For 9 crystals of space group I-42m, the density and volume per atom were calculated with PBEsol, using the unnamed plane-wave code, and are listed below. The mean atomic mass is taken from the formula, not calculated.

| crystal | mean atomic mass (u) | density (g/cm³) | volume per atom (Å³) |
|---|---|---|---|
| Tl2HgSiSe4 | 119.2 | 7.56 | 26.19 |
| CdCu2GeSe4 | 78.5 | 5.76 | 22.62 |
| VCu3O4 | 38.2 | 5.63 | 11.26 |
| Cu3SbSe4 | 78.5 | 5.89 | 22.13 |
| BaAg2GeS4 | 69.2 | 5.05 | 22.76 |
| Cu2ZnSnSe4 | 78.4 | 5.75 | 22.65 |
| SrLi2SnS4 | 43.6 | 3.34 | 21.64 |
| BaAg2SnSe4 | 98.5 | 6.02 | 27.14 |
| Cu3SbS4 | 55.1 | 4.83 | 18.95 |

Ordering the crystals by volume per atom shows that the mean atomic mass is generally higher where the volume per atom is larger. The tendency does not hold for BaAg2GeS4 compared with Cu3SbSe4. Although the volume per atom of BaAg2GeS4 is larger, at 22.76 Å³ against 22.13 Å³, its mean atomic mass of 69.2 u is lower than the 78.5 u of Cu3SbSe4. The volume per atom is largest for BaAg2SnSe4, at 27.14 Å³, and smallest for VCu3O4, at 11.26 Å³.